Table of mean nearest-neighbour distance, Fermi velocity and formation energy for crystals that contain carbon

The table lists the mean nearest-neighbour distance, Fermi velocity and formation energy of 9 crystals that contain carbon. All values were calculated with RPBE in GPAW.

```
crystal,mean nearest-neighbour distance (Å),mean Fermi velocity (×10⁵ m/s),formation energy (eV/atom)
SiC (WC type),2.1088,10.79,1.063
SiC (rock salt),2.0427,5.30,0.522
TaC (zinc blende),2.1031,6.83,-0.147
NbVC2 (P4/mmm),2.1782,4.91,-0.487
NbC (P6_3/mmc),2.1507,5.75,-0.502
ZrVC2 (P4/mmm),2.2210,3.83,-0.510
TaNbC2 (P4/mmm),2.2460,8.38,-0.649
TiVC2 (P4/mmm),2.1286,4.13,-0.650
TaC (rock salt),2.2485,9.37,-0.651
```

In most cases, a higher formation energy comes with a smaller mean nearest-neighbour distance. An exception is NbVC2. Its formation energy of -0.487 eV/atom is higher than the -0.650 eV/atom of TiVC2. Its mean nearest-neighbour distance of 2.1782 Å is larger than the 2.1286 Å of TiVC2. TaC (rock salt) has the largest mean nearest-neighbour distance in the table, 2.2485 Å. SiC (rock salt) has the smallest, 2.0427 Å.